## Computed mean nearest-neighbour distance, surface energy and work function for films with (010) faces

Using VASP 6.6.1, PBEsol calculations were carried out for 14 films with (010) faces. The table holds their calculated mean nearest-neighbour distance, surface energy and work function.

| crystal | crystal structure | film | mean nearest-neighbour distance (Å) | surface energy (J/m²) | work function (eV) |
|---|---|---|---|---|---|
| CsRb(010) | P2_1/m | 8.4 Å | 4.8992 | 0.080 | 2.2 |
| NbAl(010) | Cmmm | 12.9 Å | 2.7696 | 1.917 | 4.2 |
| TiNbMo2(010) | Imm2 | 6.6 Å | 2.6395 | 2.738 | 4.6 |
| ZrSi(010) | Pnma | 7.5 Å | 2.5395 | 2.042 | 3.6 |
| TiSi2(010) | Fddd | 12.3 Å | 2.5038 | 2.189 | 4.6 |
| VNi2(010) | Immm | 8.8 Å | 2.4587 | 3.238 | 4.6 |
| Zn4Ni3Ag(010) | Cmmm | 6.0 Å | 2.4466 | 1.998 | 4.6 |
| RuWP2(010) | Pmn2_1 | 17.4 Å | 2.4138 | 2.364 | 4.9 |
| Ti2CoPtSi2(010) | P2_1/m | 7.4 Å | 2.3271 | 2.733 | 4.6 |
| WP2(010) | Cmc2_1 | 5.6 Å | 2.2987 | 1.649 | 5.0 |
| CoReP(010) | Pnma | 7.5 Å | 2.2350 | 2.591 | 5.2 |
| Co2P(010) | Pnma | 6.9 Å | 2.1746 | 2.453 | 5.0 |
| PtRhO4(010) | Cmmm | 9.6 Å | 1.9561 | 1.092 | 6.6 |
| WMoO4(010) | Cmmm | 14.0 Å | 1.9486 | 1.471 | 5.4 |

Where the mean nearest-neighbour distance was larger, the work function was usually smaller. Against this, NbAl(010) had a larger mean nearest-neighbour distance than ZrSi(010) (2.7696 Å and 2.5395 Å), while its work function was larger (4.2 eV and 3.6 eV). Across the table, the work function ranged from 2.2 eV for CsRb(010) to 6.6 eV for PtRhO4(010).